**Density, net spin moment per atom and mean nearest-neighbour distance of crystals that contain chromium**

Values of density, net spin moment per atom and mean nearest-neighbour distance for 9 crystals that contain chromium follow. They were calculated with PBE in VASP.

| crystal | structure | density (g/cm³) | net moment per atom (μB) | mean nearest-neighbour distance (Å) |
|---|---|---|---|---|
| CrSi | zinc blende | 3.25 | 1.0 | 2.37 |
| CrF3 | R-3c | 3.69 | 0.8 | 1.93 |
| CrCuAsCl | R3m | 4.91 | 0.8 | 2.38 |
| Cr2TeO6 | P4_2/mnm | 5.63 | 0.7 | 1.97 |
| CrAgO2 | C2/m | 6.55 | 0.0 | 2.03 |
| HfTiCrN3 | P3m1 | 8.83 | 0.3 | 2.13 |
| TaCrN2 | P3m1 | 9.17 | 0.3 | 1.93 |
| TaCrMoC3 | P3m1 | 9.94 | 0.3 | 2.15 |
| HfCrN2 | P-3m1 | 10.07 | 0.6 | 2.18 |

Of all entries, CrSi has the largest net spin moment per atom and CrAgO2 the smallest net spin moment per atom, at 1.0 μB and 0.0 μB. Where the density is higher, the net spin moment per atom is mostly smaller. HfCrN2 is an exception: its density is higher than that of CrAgO2 (10.07 g/cm³ against 6.55 g/cm³), yet its net spin moment per atom is larger (0.6 μB against 0.0 μB).